## Films that contain aluminium: electron affinity, ionisation energy and minimum direct gap

Calculation setup: PBE+D3(BJ), code SIESTA. The table gives electron affinity, ionisation energy and minimum direct gap for 14 films that contain aluminium. All calculations use structures relaxed previously with PBEsol.

\begin{tabular}{lrrrrr}
\hline
crystal & crystal structure & film & electron affinity (eV) & ionisation energy (eV) & minimum direct gap (eV) \\
\hline
LiAlO2(11-20) & R-3m & 8.4 Å & 2.225 & 5.850 & 3.6 \\
GaAlN2(110) & P4/mmm & 16.6 Å & 3.457 & 4.311 & 1.5 \\
Al2GaAs3(100) & I-4m2 & 4.0 Å & 3.514 & 5.355 & 2.0 \\
AlIn2Sb3(100) & I-4m2 & 9.1 Å & 3.698 & 4.498 & 0.9 \\
AlP(10-10) & wurtzite & 16.7 Å & 3.751 & 5.558 & 1.9 \\
AlIn2P3(100) & Imm2 & 8.1 Å & 3.834 & 5.259 & 1.6 \\
Al2GaIn2As5(11-20) & R3m & 8.3 Å & 3.866 & 5.059 & 1.5 \\
GaAlAs2(11-20) & P3m1 & 12.0 Å & 3.895 & 5.129 & 1.5 \\
Al2Ga3Sb2As3(11-20) & R3m & 8.3 Å & 3.913 & 4.780 & 1.3 \\
Al4Ga2Sb3As3(11-20) & – & 9 Å, As at the surface & 3.980 & 4.832 & 0.9 \\
AlGa2As3(100) & Imm2 & 10.1 Å & 4.172 & 4.990 & 1.3 \\
Al5As2P3(100) & Imm2 & 7.9 Å & 4.174 & 5.485 & 1.3 \\
AlInCu2O4(10-10) & P-3m1 & 13.3 Å & 4.387 & 4.864 & 0.8 \\
Al4AsP3(010) & Cm & 9.8 Å & 4.521 & 5.418 & 1.1 \\
\hline
\end{tabular}

Electron affinity ranges from 2.225 eV for LiAlO2(11-20) to 4.521 eV for Al4AsP3(010). In most cases, the crystal with the larger electron affinity has the smaller minimum direct gap. GaAlAs2(11-20) and AlIn2Sb3(100) do not fit the tendency. The electron affinity of GaAlAs2(11-20) is larger (3.895 eV against 3.698 eV), while its minimum direct gap is larger (1.5 eV against 0.9 eV).